**Minimum direct gap and formation energy across crystals of four elements**

Here are 19 crystals of four elements with their minimum direct gap and formation energy. The values come from r2SCAN+D3(BJ) calculations run in VASP. The mean atomic mass isn't a calculated result. It follows directly from the formula.

| crystal | structure | minimum direct gap (eV) | mean atomic mass (u) | formation energy (eV/atom) |
|---|---|---|---|---|
| H7C14N2Cl | P-1 | 0.162 | 10 | 0.021 |
| H7C14N2F | P-1 | 0.259 | 9 | −0.043 |
| Bi2Sb2Te5Se | C2/m | 0.300 | 138 | −0.224 |
| PtSnTe2S2 | P2/m | 0.487 | 106 | −0.422 |
| Bi2Sb2Te5Se | Pm | 0.527 | 138 | −0.221 |
| Ag2Bi2SO3 | Imm2 | 0.625 | 89 | −0.640 |
| GaBi5Te5Se4 | P3m1 | 0.708 | 138 | −0.306 |
| ZrHfSe3S | Cm | 0.787 | 90 | −1.647 |
| HfSn2Se5S | Cm | 0.992 | 94 | −0.819 |
| GaBiTeSe2 | R3m | 1.029 | 113 | −0.355 |
| Hf4PtSe8S2 | P3m1 | 1.229 | 107 | −1.402 |
| Zr2Hf3Se7S3 | P3m1 | 1.335 | 91 | −1.662 |
| WMo3Se2S6 | Pmm2 | 1.409 | 68 | −0.958 |
| Hf2Sn2SeS7 | P3m1 | 1.604 | 75 | −1.213 |
| Bi2Se2ICl | Pmn2_1 | 1.978 | 123 | −0.686 |
| Mg3HgSe2S2 | Cmm2 | 1.986 | 62 | −1.234 |
| TiP2O6F2 | P-3m1 | 2.818 | 22 | −2.846 |
| LiBiSCl2 | Cmcm | 2.822 | 64 | −1.323 |
| Na2CaH2Cl2 | P4/mmm | 3.159 | 23 | −1.301 |

Going up in formation energy, the minimum direct gap mostly goes down: a higher formation energy tends to come with a smaller minimum direct gap. One exception is Bi2Se2ICl compared with ZrHfSe3S: the formation energy of Bi2Se2ICl is higher (−0.686 eV/atom against −1.647 eV/atom), but its minimum direct gap is larger, at 1.978 eV against 0.787 eV.